# Calculation of Debye temperature, effective hole mass, band gap and elastic constant C33 for crystals that contain gallium

The table lists the Debye temperature, effective hole mass, band gap and elastic constant C33 of 9 crystals that contain gallium, as calculated at the r2SCAN level with the unnamed plane-wave code.

\begin{tabular}{lrrrrr}
\hline
crystal & structure & elastic Debye temperature (K) & hole mass (mₑ) & band gap (eV) & C33 (GPa) \\
\hline
Ca2GaAgSe4 & I-42m & 128.43 & 2.14 & 1.75 & 52.5 \\
Ga4GeSb2Se & I-42m & 282.39 & 0.07 & 0.33 & 88.7 \\
Ga2CuPS2 & I-4m2 & 395.31 & 0.41 & 0.78 & 121.7 \\
AlGaInP3 & P6\_3mc & 404.76 & 0.33 & 1.41 & 175.6 \\
Lu3GaO6 & R-3 & 405.72 & 2.03 & 4.44 & 226.8 \\
LuGaO3 & R3c & 437.73 & 4.30 & 4.21 & 185.3 \\
LuGa2InO6 & P-3m1 & 490.80 & 2.51 & 2.41 & 284.9 \\
LuAlGa2O6 & R3 & 548.30 & 2.74 & 4.26 & 292.7 \\
AlGa2InO6 & P-3m1 & 561.40 & 1.75 & 2.89 & 332.3 \\
\hline
\end{tabular}

Among the crystals listed, the elastic constant C33 is highest for AlGa2InO6, at 332.3 GPa, and lowest for Ca2GaAgSe4, at 52.5 GPa. Crystals with a higher elastic constant C33 tend to have a higher Debye temperature as well. Lu3GaO6 goes against this: its elastic constant C33 is higher than that of LuGaO3 (226.8 GPa against 185.3 GPa), yet its Debye temperature is lower (405.72 K against 437.73 K).